We report the mean nearest-neighbour distance and surface energy of 10 films that contain indium. All values were computed with SevenNet-l3i5 in SevenNet 0.13.0.

\begin{tabular}{lrrrr}
\hline
crystal & crystal structure & film & mean nearest-neighbour distance (Å) & surface energy (J/m²) \\
\hline
MgIn2N2(11-20) & R-3m & 8.3 Å & 2.160 & 1.0 \\
In5As4P(11-20) & R3m & 4.3 Å & 2.623 & 0.4 \\
ScInO3(0001) & R-3 & 14.3 Å & 2.086 & 1.0 \\
YScInN3(010) & Imm2 & 4.7 Å & 2.265 & 0.8 \\
GaInO3(001) & C2/m & 5.9 Å & 1.907 & 1.0 \\
In2CO(11-20) & P3m1 & 3.7 Å & 2.103 & 0.8 \\
AlInSbP(11-20) & R3m & 8.6 Å & 2.490 & 0.5 \\
MgAlInO4(11-20) & R3m & 5.0 Å & 1.916 & 1.2 \\
InNi2Bi(100) & Pmn2\_1 & 6.1 Å & 2.578 & 0.9 \\
YGaIn2N4(010) & Cm & 5.4 Å & 2.033 & 1.1 \\
\hline
\end{tabular}

A higher surface energy usually goes with a smaller mean nearest-neighbour distance in this set. The trend does not hold for YGaIn2N4(010) and GaInO3(001). YGaIn2N4(010) has a surface energy of 1.1 J/m², which is higher than the 1.0 J/m² of GaInO3(001). Its mean nearest-neighbour distance of 2.033 Å is still larger than the 1.907 Å of GaInO3(001).